### Films that contain oxygen and their surface energy and minimum direct gap

The table below lists the surface energy and minimum direct gap of 8 films that contain oxygen. All values were calculated with PBEsol in SIESTA.

```
crystal         crystal structure    film  surface energy (J/m²)  minimum direct gap (eV)
GaAgO2(110)                 I-42d   5.4 Å                  1.149                     1.13
ZnO(110)              zinc blende   9.7 Å                  1.316                     1.37
AlInO3(11-20)                 R3c  10.3 Å                  1.517                     1.84
AlGaO3(001)                  C2/m  11.1 Å                  1.536                     1.86
TiO2(001)                    C2/m  18.8 Å                  0.662                     2.78
Ba2LaNbO6(010)               C2/m   6.1 Å                  1.018                     2.88
Al2O3(11-20)                  R-3   7.2 Å                  2.119                     3.47
NaClO4(001)                  Cmcm  10.7 Å                  0.156                     6.07
```

The surface energy ranged from 0.156 J/m² for NaClO4(001) to 2.119 J/m² for Al2O3(11-20). For these crystals, the minimum direct gap was not a useful guide to the surface energy, as the two showed no clear relation. Averaged over the 3 crystals that contain aluminium, the surface energy was 1.724 J/m², compared with 0.860 J/m² for the remaining crystals.